**Comparison of c-axis Drude plasma energy, longitudinal speed of sound and c-axis product of resistivity and mean free path across crystals that contain silver**

For 7 crystals that contain silver, the c-axis Drude plasma energy, longitudinal speed of sound and c-axis product of resistivity and mean free path were calculated with PBEsol, using GPAW 26.7.0, and the results are collected in the following table.

| crystal | c-axis Drude plasma energy (eV) | longitudinal speed of sound (km/s) | c-axis product of resistivity and mean free path (×10⁻¹⁶ Ω m²) |
|---|---|---|---|
| ZrAg (P4/nmm) | 4.363 | 4.775 | 15.451 |
| AgRu3 (P4/mmm) | 4.984 | 5.782 | 9.760 |
| AgPt (P4/mmm) | 5.254 | 4.020 | 14.357 |
| AgRh3 (P4/mmm) | 5.641 | 5.489 | 8.208 |
| AgPd (P4/mmm) | 6.454 | 4.420 | 11.620 |
| AlCu2Ag (P-3m1) | 7.029 | 4.878 | 11.293 |
| Al3Ag (P4/mmm) | 7.897 | 5.597 | 10.263 |

At one end of the range lies AgRu3, whose longitudinal speed of sound of 5.782 km/s is the highest in the table. At the other end lies AgPt, with 4.020 km/s. The longitudinal speed of sound and the c-axis product of resistivity and mean free path are seen to move in opposite directions in most cases, so that crystals with a higher longitudinal speed of sound tend to show a smaller c-axis product of resistivity and mean free path. If ZrAg is compared with AgPt, the tendency is seen to be reversed. The longitudinal speed of sound of ZrAg (4.775 km/s) is higher than that of AgPt (4.020 km/s), whereas its c-axis product of resistivity and mean free path (15.451 ×10⁻¹⁶ Ω m²) is larger than that of AgPt (14.357 ×10⁻¹⁶ Ω m²).